Mean nearest-neighbour distance and density of states near the Fermi level for a set of films that contain rhodium

Calculations with PBEsol, performed in the unnamed code, provide the mean nearest-neighbour distance and density of states near the Fermi level of the 13 films that contain rhodium gathered in the following table.

| crystal | crystal structure | film | mean nearest-neighbour distance (Å) | DOS within 0.2 eV of the Fermi level (states/eV per atom) |
|---|---|---|---|---|
| Zr2Nb3Rh5(101) | – | 11 Å, Zr at the surface | 2.69 | 0.85 |
| Zr2Rh(101) | I4/mcm | 6.3 Å | 2.66 | 1.41 |
| CoPt2Rh(010) | C2/m | 6.7 Å | 2.54 | 1.57 |
| VRh5Ir3(100) | – | 8 Å, Ir at the surface | 2.57 | 1.22 |
| LaRhSi(001) | P2_13 | 6.3 Å | 2.45 | 0.62 |
| RhIr3(010) | C2/m | 4.1 Å | 2.54 | 1.73 |
| Ti4Al6Rh5Ru5(110) | – | 10 Å, Ti at the surface | 2.54 | 0.65 |
| K2RhF6(10-10) | P-3m1 | 14.8 Å | 2.11 | 0.80 |
| Al6Rh5Ru5Ge4(110) | – | 10 Å, Ge at the surface | 2.55 | 0.47 |
| BaSrRh4Ge4(010) | C2/m | 4.2 Å | 2.54 | 0.65 |
| HfRh3(111) | Cu3Au type | 6.7 Å | 2.70 | 1.15 |
| ThRh2(10-10) | P6_3/mmc | 12.1 Å | 2.67 | 0.62 |
| NbRh(101) | – | 11 Å, Nb at the surface | 2.65 | 0.73 |

Among these crystals, HfRh3(111) has the largest mean nearest-neighbour distance, at 2.70 Å, while K2RhF6(10-10) has the smallest, at 2.11 Å. Knowing the density of states near the Fermi level of a crystal in this set says little about its mean nearest-neighbour distance.